## Calculated maximum gap near the Fermi level and substitution energy for mercury-doped crystals that contain sulfur

For 11 mercury-doped crystals that contain sulfur, maximum gap near the Fermi level and substitution energy were calculated with PBEsol in VASP and are given in the table.

```
crystal	crystal structure	defect	max. gap near the Fermi level (eV)	substitution energy (eV)
Cd2SeS	P3m1	Hg-doped, −2.4% biaxial strain in the (0001) plane, cell of 36 atoms	0.54	0.811
MgZnCd4S6	P3m1	Hg-doped, cell of 48 atoms	1.28	0.926
Zn2Cd2SeS3	P3m1	Hg-doped, cell of 32 atoms	0.63	1.129
Zn4SeS3	R3m	Hg-doped, cell of 32 atoms	1.37	1.389
Ga2TeS2	I4_1md	Hg-doped, cell of 30 atoms	1.83	1.883
GaAgSeS	P-4	Hg-doped, cell of 32 atoms	0.48	2.119
GaIn3S6	R3	Hg-doped, cell of 30 atoms	0.27	2.212
AlInS3	R32	Hg-doped, cell of 30 atoms	1.15	3.486
ScAl2InS6	R3	Hg-doped, cell of 40 atoms	1.79	3.695
MgAl2S4	Pnma	Hg-doped, cell of 28 atoms	2.44	3.863
ScTlS2	P6_3/mmc	Hg-doped, +1% biaxial strain in the (0001) plane, cell of 32 atoms	0.46	5.712
```

In substitution energy, the table spanned 0.811 eV (Hg-doped Cd2SeS) to 5.712 eV (Hg-doped ScTlS2). The maximum gap near the Fermi level and the substitution energy did not follow each other in any clear way here. Crystals that contain cadmium, 3 in all, averaged 0.955 eV in substitution energy, against 3.045 eV for the remaining ones. The defects are neutral, and their energies are for atoms exchanged with the pure elements.